**Volume per atom and density for a set of crystals that contain antimony**

Below are 15 crystals that contain antimony with their volume per atom and density, all calculated with SevenNet-0 using SevenNet.

| crystal | volume per atom (Å³) | density (g/cm³) |
|---|---|---|
| BaSbBr (Fmmm) | 38.88 | 4.8 |
| NdSb (rock salt) | 32.91 | 6.7 |
| AlSb (zinc blende) | 30.24 | 4.1 |
| YSb (rock salt) | 30.06 | 5.8 |
| ZnSnSbAs (I2_12_12_1) | 29.19 | 5.4 |
| Al2SbAs (P3m1) | 26.67 | 3.9 |
| MgZn5Sb4 (P-42m) | 26.48 | 5.3 |
| Al2InBSb3P (Amm2) | 25.49 | 4.7 |
| Al3Ga2SbAs4 (R3m) | 24.70 | 4.3 |
| ZrGeSb (P4/nmm) | 21.40 | 7.4 |
| GaBSb2 (C2/m) | 20.48 | 6.6 |
| Al2B2SbAs3 (Cm) | 19.35 | 4.5 |
| Hf2Ta3MnSb2 (Pm) | 18.89 | 13.2 |
| SiSb2O7 (P6_3/m) | 15.07 | 4.2 |
| SbO2 (fluorite) | 12.18 | 7.0 |

No clear link between density and volume per atom appears in these data. For any crystal, density equals mean atomic mass over volume per atom. In u and Å³ this ratio, times 1.6605, is in g/cm³.